The following table gathers the ionisation energy, electron affinity and band gap of 7 films with (11-20) faces that contain arsenic. All values come from calculations with PBEsol, carried out in CP2K.

| crystal | crystal structure | film | ionisation energy (eV) | electron affinity (eV) | band gap (eV) |
|---|---|---|---|---|---|
| GaIn2SbAs2(11-20) | P3m1 | 6.5 Å | 4.8 | 4.6 | 0.245 |
| GaInSbAs(11-20) | P3m1 | 8.6 Å | 4.8 | 3.9 | 0.962 |
| In2B2AsP3(11-20) | – | 7 Å, As at the surface | 4.9 | 4.4 | 0.541 |
| In2SbAs(11-20) | P3m1 | 6.7 Å | 5.0 | 4.4 | 0.636 |
| AlInSbAs(11-20) | R3m | 4.3 Å | 5.3 | 3.8 | 1.502 |
| Al2Ga2InAs5(11-20) | R3m | 4.1 Å | 5.4 | 3.8 | 1.601 |
| Al2GaAs2P(11-20) | P3m1 | 4.0 Å | 5.5 | 3.7 | 1.828 |

We can see a general tendency here: where the band gap is larger, the electron affinity is mostly smaller. Splitting the table into the 3 crystals that contain aluminium and those that do not, we find mean values of the electron affinity of 3.8 eV and 4.3 eV respectively. In the table, GaIn2SbAs2(11-20) has the largest electron affinity and Al2GaAs2P(11-20) the smallest, with values of 4.6 eV and 3.7 eV respectively.